**Young's modulus, minimum optical phonon frequency, band gap and mean nearest-neighbour distance of crystals of space group P2_1/c**

I calculated the Young's modulus, minimum optical phonon frequency, band gap and mean nearest-neighbour distance of 16 crystals of space group P2_1/c with PBEsol, using the unnamed plane-wave code, and collected the results in the table below.

| crystal | Young's modulus (GPa) | min. optical phonon at Γ (cm⁻¹) | band gap (eV) | mean nearest-neighbour distance (Å) |
|---|---|---|---|---|
| HfO2 | 258 | 116 | 3.967 | 2.07 |
| IrSnSe | 194 | 81 | 0.521 | 2.51 |
| ZnP4 | 95 | 25 | 0.000 | 2.24 |
| HfSe2 | 86 | 54 | 0.382 | 2.64 |
| ZrHfO4 | 257 | 86 | 3.707 | 2.09 |
| MgSc2GeO6 | 236 | 107 | 4.410 | 1.94 |
| Ca2GeO4 | 90 | 59 | 3.979 | 1.91 |
| TiO2 | 261 | 137 | 2.248 | 1.91 |
| La2ScAlO6 | 237 | 77 | 4.272 | 2.03 |
| BeAgN | 108 | 50 | 1.095 | 1.83 |
| RbSeCF3 | 10 | 20 | 3.681 | 1.73 |
| BeInN | 127 | 49 | 0.000 | 1.88 |
| La2YScO6 | 184 | 85 | 4.147 | 2.17 |
| La2ScInO6 | 183 | 81 | 4.205 | 2.15 |
| BeCuN | 125 | 74 | 0.439 | 1.73 |
| La2ScGaO6 | 208 | 87 | 4.287 | 2.08 |

In this table TiO2 reaches the highest minimum optical phonon frequency, 137 cm⁻¹, while RbSeCF3 has the lowest minimum optical phonon frequency, 20 cm⁻¹. I see a tendency for crystals with a higher minimum optical phonon frequency to have a higher Young's modulus too, with some exceptions. Ca2GeO4 has a higher minimum optical phonon frequency than BeInN (59 cm⁻¹ against 49 cm⁻¹), yet its Young's modulus is lower (90 GPa against 127 GPa). I find no steady trend in the minimum optical phonon frequency along La2ScAlO6 77 cm⁻¹, La2ScGaO6 87 cm⁻¹, La2ScInO6 81 cm⁻¹, where a single element moves down a group. Of the crystals in the table, 9 contain oxygen. Their mean minimum optical phonon frequency is 93 cm⁻¹, while the others average 50 cm⁻¹.